**Crystals of three elements: Young's modulus, mean nearest-neighbour distance, elastic constant C11 and basal-plane lattice thermal conductivity at 300 K**

I ran PET-OMat-S+D3(BJ) calculations in UPET on 6 crystals of three elements to get their Young's modulus, mean nearest-neighbour distance, elastic constant C11 and basal-plane lattice thermal conductivity at 300 K. The table gives the results.

```
crystal           Young's modulus (GPa)  mean nearest-neighbour distance (Å)  C11 (GPa)  basal-plane lattice thermal conductivity at 300 K (W/(m K))
CsMgSb (P4/nmm)                   30.63                               3.2136       45.2                                                            3
Mg2PI (R-3m)                      73.83                               2.7140      116.0                                                            3
KCdP (P4/nmm)                     47.61                               2.9232       73.0                                                            3
CsZnP (P-6m2)                     52.72                               2.8175       92.8                                                            5
Zn3TeS2 (P3m1)                    71.29                               2.3744      104.7                                                            9
Mg4ZnO5 (I4/mmm)                 276.38                               2.1040      326.5                                                           22
```

The highest elastic constant C11 here belongs to Mg4ZnO5, at 326.5 GPa. At the other end is CsMgSb, with 45.2 GPa. If I sort the table by elastic constant C11, it is also sorted by Young's modulus, with no exception. For the 3 entries that contain zinc, the mean elastic constant C11 comes to 174.7 GPa, compared with 78.1 GPa for all others.